Scope: 13 crystals of two elements. Quantities: shear modulus, density and Fermi velocity. Method: optB86b-vdW, run in VASP.

```
crystal     structure  shear modulus (GPa)  density (g/cm³)  mean Fermi velocity (×10⁵ m/s)
FePt3      Cu3Au type                   83           18.131                            3.06
ThBi        CsCl type                   30           12.208                            3.75
Ga2Pt    antifluorite                   20           10.475                            9.97
Rh2Sb    antifluorite                   53           10.050                            6.92
Rh2As    antifluorite                   74           10.022                            7.74
Ga2Au    antifluorite                   16            9.629                           11.19
CaPd        CsCl type                   22            5.721                            6.37
Al2Ru    antifluorite                   41            5.159                            7.70
NiSi2        fluorite                   47            4.767                            6.87
LiGa            Fd-3m                   28            4.249                            5.36
LiZn            Fd-3m                   27            4.175                            9.97
Al2Ni    antifluorite                   53            4.132                            8.96
Al2Cu    antifluorite                   56            4.084                           11.38
```

Of all entries, FePt3 has the highest shear modulus (83 GPa). The lowest belongs to Ga2Au (16 GPa). For these crystals, the Fermi velocity is not a useful indicator of the shear modulus. Mean shear modulus: 21 GPa for the 3 crystals that contain gallium, 49 GPa for the rest. With a Fermi velocity of 11.19 ×10⁵ m/s for Ga2Au and 11.38 ×10⁵ m/s for Al2Cu, the two are almost equal in Fermi velocity. Their shear modulus, at 16 GPa and 56 GPa, is not.